Below, 13 crystals that contain nitrogen are listed together with their minimum optical phonon frequency, Fermi velocity and c-axis phonon-limited resistivity at 300 K. All values were obtained from calculations with PBEsol in the unnamed code.

| crystal | structure | min. optical phonon at Γ (cm⁻¹) | mean Fermi velocity (×10⁵ m/s) | c-axis phonon-limited resistivity at 300 K (μΩ cm) |
|---|---|---|---|---|
| Al2PN | R-3m | 218.5 | 8.20 | 33.9 |
| LaZrN2 | R-3m | 123.4 | 7.36 | 17.0 |
| MoN | WC type | 506.8 | 6.44 | 15.3 |
| TaWN | P3m1 | 84.0 | 6.32 | 28.0 |
| ScTiN2 | R-3m | 228.8 | 5.97 | 12.4 |
| NbMoN | P3m1 | 130.8 | 5.48 | 23.7 |
| NbN | NiAs type | 176.2 | 4.76 | 13.0 |
| WMoN | R3m | 121.8 | 4.07 | 42.2 |
| WMoN2 | P3m1 | 93.3 | 3.71 | 43.6 |
| HfMoCN | P3m1 | 142.9 | 3.59 | 264.6 |
| Hf2N | CdI2 type | 113.2 | 3.01 | 38.3 |
| NbVN2 | P3m1 | 114.7 | 2.75 | 77.1 |
| Nb2AlN | R-3m | 103.5 | 2.59 | 199.8 |

As a rule, crystals whose c-axis phonon-limited resistivity at 300 K is higher have a lower Fermi velocity. An exception is formed by Al2PN and NbN: Al2PN has the higher c-axis phonon-limited resistivity at 300 K (33.9 μΩ cm against 13.0 μΩ cm), yet its Fermi velocity is higher (8.20 ×10⁵ m/s against 4.76 ×10⁵ m/s).